This table holds 10 point defects in crystals that contain sulfur. The maximum shift of a host atom and maximum gap near the Fermi level shown for each were calculated with PBE+D3(BJ) in GPAW 26.7.0.

```
crystal    crystal structure                                                                        defect  max. shift of a host atom (Å)  max. gap near the Fermi level (eV)
HfSeS                 P2_1/m                                            Se-on-S antisite, cell of 24 atoms                            0.0                                0.45
Ga4Se3S                 P3m1                              S-on-Se antisite (site 2 of 3), cell of 32 atoms                            0.0                                0.92
W2SeS3                 P-3m1                              Se-on-S antisite (site 2 of 3), cell of 36 atoms                            0.0                                0.69
Hf5SeS9                 P3m1                              Se-on-S antisite (site 9 of 9), cell of 45 atoms                            0.0                                0.42
MoSeS                  P-6m2                                                  Se vacancy, cell of 23 atoms                            0.1                                0.32
BiSCl                   Pnma                                                  Cl vacancy, cell of 23 atoms                            0.1                                1.27
HfS2               CdI2 type      H interstitial, +3% biaxial strain in the (0001) plane, cell of 28 atoms                            0.1                                1.02
SnSeS                   P3m1  S-on-Sn antisite, +0.8% biaxial strain in the (0001) plane, cell of 27 atoms                            0.2                                0.79
GaS                 P6_3/mmc                                             Ga interstitial, cell of 33 atoms                            0.2                                1.11
Ga4TeSe2S               P3m1                                             Ga interstitial, cell of 49 atoms                            0.3                                0.42
```

Sorting the table by maximum shift of a host atom does not bring the maximum gap near the Fermi level values into any recognizable order. A mean maximum gap near the Fermi level of 0.57 eV holds for the 7 crystals that contain selenium, and one of 1.13 eV for all others.